Below are PET-OMat-S results for 9 crystals of three elements. The calculations were run in UPET and give the Young's modulus and minimum optical phonon frequency of each crystal.

```
crystal  structure  Young's modulus (GPa)  min. optical phonon at Γ (cm⁻¹)
VWSi          I4mm                 222.85                              194
TiWSi4        F222                 305.02                              170
TiCoCu2       P4mm                  85.75                              152
TiCu2Ag    Heusler                 106.06                              145
AlCuAg2         Cm                  86.87                               66
GaPt2Sb     Pmn2_1                 106.94                               51
InBiTe2       R-3m                  35.20                               39
Mg5Se4S        R3m                  42.20                               35
RbFeTe2       C2/c                  13.93                               34
```

There is a tendency for minimum optical phonon frequency and Young's modulus to move in the same direction. Crystals with a higher minimum optical phonon frequency mostly show a higher Young's modulus. Compare TiCoCu2 with GaPt2Sb. The minimum optical phonon frequency is 152 cm⁻¹ for TiCoCu2 and 51 cm⁻¹ for GaPt2Sb. The Young's modulus, however, is 85.75 GPa for TiCoCu2 and 106.94 GPa for GaPt2Sb, so that of TiCoCu2 is lower. The mean Young's modulus is 165.61 GPa for the 3 crystals that contain titanium. It is 84.67 GPa for all other crystals listed.